Calculations with SevenNet-0, run in SevenNet, provide the density and volume per atom of the 19 crystals that contain cobalt in the table below. We take the mean atomic mass from the chemical formula. No calculation is needed for it.

```
crystal	structure	density (g/cm³)	mean atomic mass (u)	volume per atom (Å³)
CoPdW8Si2	P422	15.76	141	14.855
CoNiCu4Sn2	C2/m	9.15	76	13.814
MnCo2Ni	P3m1	9.08	58	10.585
TiCo3	Cu3Au type	7.99	56	11.669
Zn4CoCuHg4	Cmm2	9.43	119	20.891
CoWGe	P-62m	12.89	105	13.542
CoAuSi2	Pmc2_1	9.06	78	14.297
Li4CoF7	F-43m	2.46	18	12.356
CoW7	C2/m	17.85	168	15.647
Hf3Co2Si3	Cmcm	10.05	92	15.232
TaCo2	cubic Laves	13.01	100	12.712
TiCoO3	R-3	4.86	31	10.588
Nb3Co	Pm-3n	8.57	84	16.360
CoSiGe	P4/mmm	6.36	53	13.897
Co2NiRh3	R32	10.56	81	12.718
V4Co3Ni5Sn4	P-43m	8.66	72	13.765
In4Co5NiAgPd	Pmm2	8.41	86	16.894
CoNiCuRh	Pmm2	9.75	71	12.100
Hf4Co4Si7	I4/mmm	9.10	76	13.943
```

Crystals with a higher density mostly have a higher mean atomic mass as well. The tendency does not hold for CoNiCuRh and In4Co5NiAgPd. Although CoNiCuRh has a higher density (9.75 g/cm³ against 8.41 g/cm³), its mean atomic mass is lower than that of In4Co5NiAgPd (71 u against 86 u). In4Co5NiAgPd has heavier atoms than CoNiCuRh, yet it has the lower density. The reason lies in the volume per atom, which is 16.894 Å³ for In4Co5NiAgPd and 12.100 Å³ for CoNiCuRh. If we average over the 3 crystals that contain tungsten, we obtain a density of 15.50 g/cm³. The remaining crystals give 8.53 g/cm³. Of all entries, CoW7 has the highest density, at 17.85 g/cm³, and Li4CoF7 the lowest density, at 2.46 g/cm³.